# Point defects in crystals that contain lanthanum, calculated maximum atomic spin moment and gap between filled and empty levels

The table below lists the maximum atomic spin moment and gap between filled and empty levels of 11 point defects in crystals that contain lanthanum, calculated with HSE06 in the unnamed plane-wave code. The crystal structures were relaxed beforehand with PBEsol, a different method from the one used for these values.

```
crystal    crystal structure                                                                defect  max. spin moment of an atom (μB)  gap between filled and empty levels (eV)
LaN3O6                   R3m                                                               16.7% C                              0.18                                       2.9
La5YO9                    Cm                                             N-doped, cell of 30 atoms                              0.70                                       2.2
La2O3                   C2/m  N-doped, −4.5% biaxial strain in the (11-20) plane, cell of 25 atoms                              0.75                                       2.1
BaLa2MnS5             I4/mcm                                            Lu-doped, cell of 36 atoms                              4.19                                       1.7
LaAlO3                  R-3c                                            Zr-doped, cell of 40 atoms                              0.39                                       1.4
La2LuYO6                  Pm                            La vacancy (site 1 of 2), cell of 29 atoms                              0.63                                       0.8
Ba2LaTaO6                R-3                                             W-doped, cell of 40 atoms                              0.37                                       0.7
LaFeBi2O6                 R3                             O vacancy (4-fold site), cell of 29 atoms                              3.90                                       0.4
LaGaO3                  Imma                                          La vacancy, cell of 29 atoms                              0.68                                       0.0
KLaTi2O6                Amm2                                          Ti vacancy, cell of 39 atoms                              0.92                                       0.0
Ba2LaNbO6               C2/m                                            Sr-doped, cell of 40 atoms                              0.09                                       0.0
```

No clear tendency links the maximum atomic spin moment to the gap between filled and empty levels in this table.